Computed formation energy and bulk modulus of crystals that contain titanium

For 10 crystals that contain titanium, we calculated formation energy and bulk modulus with PBEsol as implemented in GPAW, and the results are collected below.

\begin{tabular}{lrr}
\hline
crystal & formation energy (eV/atom) & bulk modulus (GPa) \\
\hline
TiGe2O6 (C2) & -2.08 & 22 \\
TiNiSn (half-Heusler) & -0.60 & 140 \\
TiAl2Rh (P3m1) & -0.38 & 125 \\
TiTaAlW (P4mm) & -0.22 & 177 \\
Ti2RuMo (P4/mmm) & -0.41 & 209 \\
TiCoP (half-Heusler) & -1.09 & 202 \\
TiV3N4 (Pm-3m) & -1.31 & 341 \\
TiAl5 (P-3m1) & -0.08 & 91 \\
TiBr2 (fluorite) & -0.97 & 55 \\
Ti2CO (R-3m) & -1.87 & 244 \\
\hline
\end{tabular}

For these crystals, the bulk modulus does not follow the formation energy in any consistent way. The bulk modulus runs from 22 GPa for TiGe2O6 up to 341 GPa for TiV3N4.